# Elastic constant C12, maximum zone-centre phonon frequency without LO shift, estimated Vickers hardness and formation energy of crystals that contain antimony

Calculated elastic constant C12, maximum zone-centre phonon frequency without LO shift, estimated Vickers hardness and formation energy of 8 crystals that contain antimony. Method PBE, program CP2K.

| crystal | C12 (GPa) | max. phonon at Γ, no LO shift (cm⁻¹) | estimated Vickers hardness (GPa) | formation energy (eV/atom) |
|---|---|---|---|---|
| InBSbP (P3m1) | 37 | 645.4 | 7 | 0.15 |
| B3SbAsP (P3m1) | 47 | 759.8 | 17 | 0.11 |
| InSb (wurtzite) | 26 | 168.2 | 3 | -0.13 |
| AlIn3Sb2P2 (R3m) | 34 | 322.7 | 4 | -0.14 |
| In4Sb2AsP (P3m1) | 32 | 286.5 | 3 | -0.14 |
| In4SbAs2P (I-42m) | 36 | 288.4 | 4 | -0.21 |
| Al3SbAs2 (I-4m2) | 22 | 360.0 | 5 | -0.37 |
| Al4SbAs2P (I-42m) | 46 | 394.3 | 6 | -0.45 |

Of all entries, B3SbAsP has the highest maximum zone-centre phonon frequency without LO shift and InSb the lowest maximum zone-centre phonon frequency without LO shift, with 759.8 cm⁻¹ and 168.2 cm⁻¹. Estimated Vickers hardness and maximum zone-centre phonon frequency without LO shift tend to rise together in this table.